**Minimum direct gaps computed for a set of crystals that contain lanthanum**

Below are the calculated minimum direct gaps of 7 crystals that contain lanthanum. The calculations used WC as implemented in FLEUR MaX-R8.1. Structural relaxation was carried out in advance with HSE06, and the values were calculated for those structures. The mean atomic mass depends only on the formula of a crystal and is therefore not part of the calculated results.

| crystal | minimum direct gap (eV) | mean atomic mass (u) |
|---|---|---|
| Ba2LaNbO6 (C2/m) | 3.26 | 60.2 |
| La2MgHfO6 (R-3) | 4.44 | 57.7 |
| La2MgGeO6 (R-3) | 4.50 | 47.1 |
| LaLuAl2O6 (P4/mmm) | 3.39 | 46.4 |
| La2MgTiO6 (R-3) | 3.37 | 44.6 |
| LaAlO3 (R-3c) | 3.96 | 42.8 |
| La2MgSiO6 (R-3) | 4.16 | 42.6 |

Of all the entries, La2MgGeO6 reaches the largest minimum direct gap and Ba2LaNbO6 the smallest, with 4.50 eV and 3.26 eV respectively. Within this set, there is no evident tendency linking minimum direct gap with mean atomic mass. The mean minimum direct gap is 4.12 eV for the 4 crystals that contain magnesium and 3.54 eV for all other entries.